Below you will find maximum atomic spin moments of 9 crystals that contain chromium. The numbers come from HSE03 calculations run in VASP. All structures had already been relaxed with PBE. The calculations here used those structures. Unlike the other columns, the mean atomic mass needs no calculation. The formula gives it.

| crystal | max. spin moment of an atom (μB) | mean atomic mass (u) |
|---|---|---|
| NaCrO2 (C2/m) | 2.895 | 26.7 |
| Cr2Cl5 (C2/c) | 3.754 | 40.2 |
| Cr2Br5 (C2/c) | 3.794 | 71.9 |
| CrN (I4/mmm) | 2.712 | 33.0 |
| LaYCr2O6 (R3) | 2.807 | 42.8 |
| NaCrSe2 (C2/m) | 3.175 | 58.2 |
| CrInO3 (Pna2_1) | 2.916 | 43.0 |
| Li2CrTe2 (P-4m2) | 3.961 | 64.2 |
| YCr2BiO6 (R3) | 2.936 | 49.8 |

A rough rule holds in this set. A higher mean atomic mass tends to come with a larger maximum atomic spin moment. Treat it as a tendency only. The trend does not hold for every pair. Compare CrInO3 with Cr2Cl5. The mean atomic mass of CrInO3 is 43.0 u, that of Cr2Cl5 is 40.2 u. But the maximum atomic spin moment of CrInO3 is smaller, at 2.916 μB against 3.754 μB. Which crystal has the largest maximum atomic spin moment? It is Li2CrTe2, at 3.961 μB. The smallest belongs to CrN, at 2.712 μB.